**Elastic constant C13, formation energy, elastic constant C11 and mean nearest-neighbour distance of crystals of space group P4/mmm**

Below are the elastic constant C13, formation energy, elastic constant C11 and mean nearest-neighbour distance of 9 crystals of space group P4/mmm, all computed with PBE using the unnamed plane-wave code.

| crystal | C13 (GPa) | formation energy (eV/atom) | C11 (GPa) | mean nearest-neighbour distance (Å) |
|---|---|---|---|---|
| Mg6Zn2BN | 29.5 | -0.0174 | 115.9 | 2.3602 |
| Ba2NbBiO6 | 49.6 | -2.3254 | 227.4 | 2.2668 |
| LaZr2CuO6 | 112.8 | -2.7314 | 284.4 | 2.2202 |
| LaHf2CuO6 | 110.8 | -2.7780 | 308.0 | 2.2096 |
| Ti2CN | 126.0 | -1.3423 | 526.3 | 2.1433 |
| BaLaCu2O6 | 91.9 | -1.6543 | 239.3 | 2.1179 |
| BaSrGe2O6 | 94.1 | -2.1078 | 250.3 | 2.1035 |
| LaTi2CuO6 | 134.6 | -2.6272 | 318.2 | 2.0903 |
| LiTi2BiO6 | 131.1 | -2.3282 | 294.4 | 2.0874 |

- On the whole, the elastic constant C11 is higher where the elastic constant C13 is higher.
- One exception is LaZr2CuO6 compared with LaHf2CuO6: a higher elastic constant C13 (112.8 GPa against 110.8 GPa), but a lower elastic constant C11 (284.4 GPa against 308.0 GPa).
- The 3 crystals that contain titanium have a mean elastic constant C13 of 130.6 GPa, the others one of 81.5 GPa.